The following table holds Debye temperature, mean nearest-neighbour distance and Young's modulus of 11 crystals of two elements, as computed with AM05 in SIESTA 5.4.2.

```
crystal  structure  elastic Debye temperature (K)  mean nearest-neighbour distance (Å)  Young's modulus (GPa)
KI       rock salt                         127.27                               3.5651                     14
CsCl     CsCl type                         156.54                               3.5751                     24
NiCu2     fluorite                         183.58                               2.3313                     37
PbSe     rock salt                         201.60                               3.0848                     72
TaGe     rock salt                         299.55                               2.6033                    173
MgAg     CsCl type                         304.92                               2.8542                     91
LiGa         Fd-3m                         375.11                               2.6793                     82
NbAs        I4_1md                         441.31                               2.6087                    243
HfSi2         Fddd                         486.63                               2.6202                    273
ZrO2      P4_2/nmc                         540.22                               2.0789                    212
LiH      rock salt                        1208.13                               2.0110                     96
```

The table shows the Debye temperature mostly following the Young's modulus: higher Young's modulus, higher Debye temperature. Compare NbAs with LiH: the Young's modulus of NbAs is higher (243 GPa against 96 GPa), and still its Debye temperature is lower, at 441.31 K against 1208.13 K. For the Debye temperature, LiH leads the table with 1208.13 K, and KI comes last with 127.27 K.